# Results for films with (11-20) faces: ionisation energy and band gap

r2SCAN calculations in GPAW gave the ionisation energy and band gap listed here for 11 films with (11-20) faces. The structures used here came from an earlier relaxation with PBEsol.

```
crystal,crystal structure,film,ionisation energy (eV),band gap (eV)
Al3As2P(11-20),P3m1,4.0 Å,6.03,2.345
AlGaSbP(11-20),P3m1,4.1 Å,5.69,1.840
AlGaPN(11-20),P3m1,7.0 Å,5.56,1.483
GaAs(11-20),wurtzite,8.0 Å,5.47,1.714
CdSnTeSe(11-20),R3m,4.3 Å,5.26,1.747
GaIn2As3(11-20),P3m1,8.4 Å,5.18,1.309
SiGeSn2(11-20),R3m,"4.3 Å, H-capped",5.07,2.025
In2SbP(11-20),R3m,6.6 Å,5.04,0.502
Ga3SbAs2(11-20),P3m1,8.2 Å,5.04,1.091
GaSb(11-20),wurtzite,8.6 Å,5.01,1.167
Al2GaSb3(11-20),–,"9 Å, Sb at the surface",4.99,0.899
```

Where the band gap was larger, the ionisation energy was mostly higher too. Against this tendency, SiGeSn2(11-20) had a larger band gap than AlGaPN(11-20) (2.025 eV and 1.483 eV) but a lower ionisation energy (5.07 eV and 5.56 eV). In ionisation energy, the table spanned 4.99 eV (Al2GaSb3(11-20)) to 6.03 eV (Al3As2P(11-20)).